Elastic constant C13, elastic constant C11, maximum zone-centre phonon frequency without LO shift and transverse speed of sound of crystals that contain zinc

This table covers 10 crystals that contain zinc. It shows the elastic constant C13, elastic constant C11, maximum zone-centre phonon frequency without LO shift and transverse speed of sound of each. The values were computed with PET-OMat-S, using UPET 0.3.1.

```
crystal             C13 (GPa)  C11 (GPa)  max. phonon at Γ, no LO shift (cm⁻¹)  transverse speed of sound (km/s)
ZnNiC2O6 (R-3)             69     259.01                                1394.4                               3.8
HgZnTe2 (P6_3mc)           23      57.94                                 175.9                               1.6
Zn2CdHgTe4 (I-4)           31      52.34                                 166.9                               1.7
ZnS (P6_3mc)               39     119.13                                 328.4                               2.9
Zn2Hg2TeS3 (P3m1)          40      62.58                                 289.7                               1.6
Ta2ZnO6 (P4_2/mnm)        136     240.29                                 853.3                               3.1
ZnCdTe2 (R3m)              23      60.67                                 164.0                               1.7
Zr2ZnPd (P4/mmm)          109     133.81                                 185.8                               1.8
MgZn2Cd3S6 (P3m1)          38      84.20                                 368.6                               2.3
ZnCdSe2 (R3m)              30      77.90                                 197.7                               2.0
```

The 4 crystals that contain tellurium have a mean transverse speed of sound of 1.6 km/s. The remaining crystals average 2.6 km/s. The transverse speed of sound mostly grows with the elastic constant C11. A few crystals may break this pattern. Compare Zn2Hg2TeS3 with Zn2CdHgTe4. The elastic constant C11 is higher for Zn2Hg2TeS3, at 62.58 GPa against 52.34 GPa. The transverse speed of sound of Zn2Hg2TeS3, 1.6 km/s, is nevertheless lower than that of Zn2CdHgTe4, 1.7 km/s. Compare also Zr2ZnPd with MgZn2Cd3S6. The elastic constant C11 is higher for Zr2ZnPd, at 133.81 GPa against 84.20 GPa. The transverse speed of sound does not follow. For Zr2ZnPd it is 1.8 km/s, and for MgZn2Cd3S6 it is 2.3 km/s, so it is lower for Zr2ZnPd.